# Calculated net spin moments per atom of crystals that contain bromine

For 6 crystals that contain bromine, the net spin moments per atom were calculated with r2SCAN+rVV10 using the unnamed code. The results are collected in the following table. All calculations start from geometries relaxed with rVV10. The column for mean atomic mass requires no calculation of the kind described above. It is determined by the formula.

| crystal | structure | mean atomic mass (u) | net moment per atom (μB) |
|---|---|---|---|
| MnFePBr | Pmm2 | 55.4 | 1.413 |
| MnNiBr2Cl2 | C2/m | 57.4 | 1.167 |
| DySnPBr | R3m | 98.0 | 1.055 |
| CdFeBr4 | C2/m | 81.3 | 0.667 |
| TiCrBr2O2 | Pmm2 | 48.6 | 0.667 |
| Cd2FeBr5Cl | P3m1 | 79.5 | 0.444 |

Of the crystals in the table, MnFePBr has the largest net spin moment per atom (1.413 μB) and Cd2FeBr5Cl the smallest (0.444 μB). Within this set, the net spin moment per atom shows no evident dependence on the mean atomic mass.